Values of lattice parameter c, band gap and volume per atom for 7 crystals of the CdI2 type are given below. They were calculated with VASP at the vdW-DF-cx level.

| crystal | c (Å) | band gap (eV) | volume per atom (Å³) |
|---|---|---|---|
| SiO2 | 4.625 | 6.180 | 9.7 |
| SiS2 | 5.805 | 1.327 | 18.0 |
| PtSe2 | 4.876 | 0.000 | 20.0 |
| SiSe2 | 6.078 | 0.329 | 21.3 |
| ZrS2 | 5.782 | 0.681 | 22.0 |
| HfSe2 | 6.122 | 0.257 | 24.3 |
| SnSe2 | 6.057 | 0.330 | 25.7 |

The largest volume per atom is found for SnSe2, with 25.7 Å³. The smallest is found for SiO2, with 9.7 Å³. A larger lattice parameter c tends to go with a larger volume per atom. This is a tendency, not a strict rule. The tendency does not hold for SiS2 and PtSe2. Here SiS2 has the larger lattice parameter c, 5.805 Å against 4.876 Å, but a smaller volume per atom, 18.0 Å³ against 20.0 Å³. Mean volume per atom: 16.3 Å³ for the 3 crystals that contain silicon, 23.0 Å³ for the rest.